Collected here are 6 crystals of space group Immm that contain arsenic together with their lattice parameter b, density of states near the Fermi level and lattice parameter a, as calculated in VASP 6.6.1 with PBE. The column with the mean atomic mass comes from the formula of each crystal, not from the calculations.

```
crystal   b (Å)  mean atomic mass (u)  DOS within 0.2 eV of the Fermi level (states/eV per atom)  a (Å)
Sc2AlAs3   5.49                    57                                                       0.18   3.83
In3As2N    5.49                    85                                                       0.26   3.53
Cs2TiAsP   4.99                    84                                                       0.46   4.85
Cs2HfAsP   5.28                   110                                                       1.09   5.12
Cs2ZrAsP   5.33                    93                                                       1.14   5.18
Cs2NbAsP   5.10                    93                                                       1.44   4.94
```

Among these crystals, Sc2AlAs3 has the lowest density of states near the Fermi level, 0.18 states/eV per atom, and Cs2NbAsP the highest, 1.44 states/eV per atom. On the whole, the lattice parameter a is larger where the density of states near the Fermi level is higher, although the rule is not strict. Not every pair fits, however. Compared with Sc2AlAs3, In3As2N has the higher density of states near the Fermi level, 0.26 states/eV per atom against 0.18 states/eV per atom, and still its lattice parameter a of 3.53 Å is smaller than the 3.83 Å of Sc2AlAs3. In Cs2TiAsP 0.46 states/eV per atom, Cs2ZrAsP 1.14 states/eV per atom, Cs2HfAsP 1.09 states/eV per atom, the steps down the group do not move the density of states near the Fermi level consistently one way.